Using PySCF 2.15.1 with RPBE, the Fermi velocity and density of states near the Fermi level were calculated for 6 crystals of three elements. The table shows the results. Before these calculations, the structures had been relaxed with another method, PBE. Only the formula is needed for the mean atomic mass, so it does not depend on the calculations.

```
crystal         mean atomic mass (u)  mean Fermi velocity (×10⁵ m/s)  DOS within 0.2 eV of the Fermi level (states/eV per atom)
CoCuC2 (Amm2)                   36.6                             2.1                                                       0.68
VNi2Si (Pmm2)                   49.1                             2.6                                                       0.75
HgSbSe2 (P3m1)                 120.1                             2.7                                                       0.60
WSiGe (I4mm)                    94.9                             4.7                                                       0.19
Ni2SiGe (Pmm2)                  54.5                             5.7                                                       0.32
TaNbSi2 (Amm2)                  82.5                             6.9                                                       0.38
```

At the top of the range of density of states near the Fermi level is VNi2Si with 0.75 states/eV per atom. At the bottom is WSiGe with 0.19 states/eV per atom. On the whole, the density of states near the Fermi level is lower where the Fermi velocity is higher. Against this tendency, TaNbSi2 has a higher Fermi velocity than WSiGe (6.9 ×10⁵ m/s against 4.7 ×10⁵ m/s) and still a higher density of states near the Fermi level (0.38 states/eV per atom against 0.19 states/eV per atom).